## Table of minimum direct gap, density and volume per atom for crystals of space group R3m

The table below holds minimum direct gap, density and volume per atom for 7 crystals of space group R3m. All values were calculated with r2SCAN using VASP.

```
crystal     minimum direct gap (eV)  density (g/cm³)  volume per atom (Å³)
MgZn3CdO5                       0.8             5.42                12.659
MoTeS                           1.5             6.38                22.189
Na2Hf3Cl8                       0.6             4.83                22.883
Cd6PbS7                         1.5             4.92                26.662
KYBr2Cl2                        4.6             3.25                30.515
KNbSe3                          0.8             4.43                27.657
Zn3Cd2Se4S                      1.3             5.23                24.433
```

Of all entries, KYBr2Cl2 has the largest volume per atom and MgZn3CdO5 the smallest (30.515 Å³ and 12.659 Å³). In most rows a higher density goes with a smaller volume per atom. Exception: MoTeS has the higher density (6.38 g/cm³ vs 5.42 g/cm³ for MgZn3CdO5), but its volume per atom is larger (22.189 Å³ vs 12.659 Å³). The mean atomic mass of MoTeS is 85.20 u, that of MgZn3CdO5 is 41.28 u. This is why MoTeS ends up denser than MgZn3CdO5 despite its larger volume per atom.